## Crystals that contain nitrogen: elastic constant C13, formation energy and elastic constant C12

Using UPET 0.3.1 with PET-MAD-S 1.6+D3(BJ), the elastic constant C13, formation energy and elastic constant C12 were calculated for 12 crystals that contain nitrogen, and the results are collected below.

```
crystal,C13 (GPa),formation energy (eV/atom),C12 (GPa)
YSc2AlN4 (R3m),82.63,-1.94,117.6
YScInN3 (I4mm),116.94,-1.43,75.9
YSc2Al2N5 (R3m),76.92,-1.81,130.8
YSc2InN4 (R3m),85.44,-1.65,96.0
YAlN2 (P4/mmm),88.16,-1.31,74.5
Sc4GaN5 (I4/mmm),118.32,-1.88,69.6
RbN3 (P4/mmm),14.45,-0.26,9.0
Sc2AlN3 (P-3m1),88.26,-2.01,114.2
YSc4N5 (I4/mmm),76.32,-2.21,85.3
MgGeN2 (R-3m),46.90,-0.61,145.1
Al3GaPN3 (P6_3mc),97.02,-1.07,113.4
YSc2GaN4 (R3m),88.92,-1.68,126.9
```

In terms of elastic constant C13, Sc4GaN5 (118.32 GPa) and RbN3 (14.45 GPa) mark the two ends of the range. Within this set, the elastic constant C12 shows no consistent dependence on the elastic constant C13. For YSc2AlN4 82.63 GPa, YSc2GaN4 88.92 GPa, YSc2InN4 85.44 GPa, the elastic constant C13 shows no steady trend as the varying element descends its group. A mean elastic constant C13 of 91.72 GPa is found for the 8 entries that contain scandium, as against 61.63 GPa for the others.